Table of density of states near the Fermi level and work function for films with (111) faces

Listed below are 10 films with (111) faces with their density of states near the Fermi level and work function, all calculated with PBEsol using ABINIT.

| crystal | crystal structure | film | DOS within 0.2 eV of the Fermi level (states/eV per atom) | work function (eV) |
|---|---|---|---|---|
| Rh(111) | – | 11 Å, Rh at the surface | 1.5 | 5.31 |
| Sc3Al(111) | Cu3Au type | 12.6 Å | 1.5 | 3.81 |
| Pd2Rh3(111) | – | 11 Å, Pd at the surface | 1.3 | 5.15 |
| Rh3Ir2(111) | – | 11 Å, Ir at the surface | 1.3 | 5.64 |
| Au2Rh3(111) | – | 11 Å, Au at the surface | 1.1 | 5.30 |
| Ta3Cu(111) | Cu3Au type | 7.0 Å | 1.0 | 4.73 |
| Sn(111) | – | 8 Å, Sn at the surface | 0.6 | 3.77 |
| SnSb2(111) | – | 8 Å, Sb at the surface | 0.6 | 4.57 |
| Al(111) | fcc | 11.7 Å | 0.5 | 4.16 |
| Au(111) | fcc | 21.2 Å | 0.3 | 5.31 |

The mean density of states near the Fermi level is 1.3 states/eV per atom for the 4 crystals that contain rhodium and 0.8 states/eV per atom for the others. In this set, the work function does not follow the density of states near the Fermi level in any clear way.